## Electron affinity, band gap and ionisation energy of films that contain zinc from calculation

For 9 films that contain zinc, the electron affinity, band gap and ionisation energy listed here were calculated with PBEsol+D3, using SIESTA. All structures had first been relaxed with PBE.

| crystal | crystal structure | film | electron affinity (eV) | band gap (eV) | ionisation energy (eV) |
|---|---|---|---|---|---|
| MgZn4SeS4(11-20) | R3m | 3.9 Å | 2.8 | 3.41 | 6.223 |
| ZnO(10-10) | wurtzite | 5.7 Å | 4.4 | 1.56 | 5.970 |
| ZnS(10-10) | P6_3mc | 13.3 Å | 3.9 | 2.04 | 5.914 |
| MgZn3Se2S2(11-20) | P3m1 | 10.0 Å | 3.4 | 2.38 | 5.819 |
| Zn2CdO3(11-20) | P3m1 | 5.1 Å | 4.4 | 1.33 | 5.740 |
| Zn3CdO4(11-20) | P3m1 | 5.0 Å | 4.2 | 1.46 | 5.696 |
| ZnCdO2(11-20) | R3m | 6.9 Å | 4.5 | 1.03 | 5.570 |
| MgZnO2(11-20) | P3m1 | 4.9 Å | 3.1 | 2.25 | 5.392 |
| Mg2ZnCdO4(11-20) | P3m1 | 5.1 Å | 3.7 | 1.58 | 5.233 |

- Between ZnCdO2(11-20) and MgZn4SeS4(11-20) lies the full spread in band gap, from 1.03 eV to 3.41 eV.
- As a rule, the band gap tends to be smaller where the electron affinity is larger.
- Against this tendency, ZnO(10-10) has a larger electron affinity than Zn3CdO4(11-20) (4.4 eV against 4.2 eV) but a larger band gap (1.56 eV against 1.46 eV).
- Splitting the table, the 3 crystals that contain sulfur average 2.61 eV in band gap, and the rest 1.54 eV.